The following 15 crystals of two elements are listed with their mean nearest-neighbour distance and density, as calculated in VASP with BEEF-vdW. The mean atomic mass is not a calculated result. It follows from the formula.

| crystal | structure | mean atomic mass (u) | mean nearest-neighbour distance (Å) | density (g/cm³) |
|---|---|---|---|---|
| CS2 | Pbcn | 25 | 1.5540 | 1.3 |
| SiO2 | I-42d | 20 | 1.6251 | 2.2 |
| Si7C | R3m | 26 | 2.1922 | 2.4 |
| Si7Ge | R3m | 34 | 2.3694 | 2.7 |
| TiS2 | R-3m | 37 | 2.4335 | 2.8 |
| SiC | P3m1 | 20 | 1.8920 | 3.2 |
| GaO | I4/mmm | 43 | 2.0444 | 5.0 |
| La2O3 | R-3 | 65 | 2.3942 | 5.6 |
| ZrO2 | P2_1/c | 41 | 2.0932 | 5.6 |
| Al2Ir | antifluorite | 82 | 2.5556 | 8.0 |
| V3Pd2 | I4/mmm | 73 | 2.5886 | 8.5 |
| WTe2 | P6_3/mmc | 146 | 2.7500 | 9.0 |
| HfO2 | P4_2/nmc | 70 | 2.0591 | 10.3 |
| HfSe | WC type | 129 | 2.7331 | 10.9 |
| WO2 | fluorite | 72 | 2.1510 | 11.7 |

Crystals with a higher mean atomic mass mostly have a larger mean nearest-neighbour distance as well. The tendency does not hold for GaO and Si7C. Although the mean atomic mass of GaO (43 u) is higher than that of Si7C (26 u), its mean nearest-neighbour distance (2.0444 Å) is smaller than that of Si7C (2.1922 Å). Mean nearest-neighbour distance ranges from 1.5540 Å for CS2 to 2.7500 Å for WTe2.